The following table holds calculated values. It gives the outward shift of the neighbours, maximum shift of a host atom and maximum gap near the Fermi level for 11 gallium vacancies. The calculations used r2SCAN in VASP.

| crystal | crystal structure | defect | mean outward shift of neighbours (Å) | max. shift of a host atom (Å) | max. gap near the Fermi level (eV) |
|---|---|---|---|---|---|
| BaGa4Se7 | Pc | Ga vacancy (site 1 of 4), cell of 23 atoms | -0.320 | 0.88 | 1.59 |
| Ga3SbAs2 | Cm | Ga vacancy (site 1 of 6), cell of 35 atoms | -0.153 | 0.20 | 0.49 |
| Ga3InAsP3 | Cm | Ga vacancy (site 3 of 3), cell of 31 atoms | -0.123 | 0.18 | 1.49 |
| AlGa5As6 | Pm | Ga vacancy (site 1 of 5), cell of 23 atoms | -0.118 | 0.17 | 0.93 |
| Ga7Te10 | R32 | Ga vacancy (site 3 of 3), cell of 33 atoms | -0.117 | 1.26 | 1.21 |
| AlGa2As3 | Cmc2_1 | Ga vacancy (site 1 of 2), cell of 23 atoms | -0.104 | 0.18 | 1.07 |
| GaIn2P3 | P3m1 | Ga vacancy, cell of 23 atoms | -0.054 | 0.33 | 1.07 |
| Al3Ga2P5 | Cm | Ga vacancy (site 1 of 2), cell of 29 atoms | -0.004 | 0.04 | 1.07 |
| GaP | R-3m | Ga vacancy, cell of 27 atoms | 0.010 | 0.50 | 0.47 |
| AlGaO3 | R32 | Ga vacancy, cell of 39 atoms | 0.146 | 0.37 | 3.94 |
| ZnGa2O4 | spinel | Ga vacancy, cell of 27 atoms | 0.180 | 0.20 | 2.26 |

The maximum gap near the Fermi level does not follow the maximum shift of a host atom in any clear way here. The Ga vacancy in AlGaO3 has the largest maximum gap near the Fermi level in the table, at 3.94 eV. The Ga vacancy in GaP has the smallest, at 0.47 eV.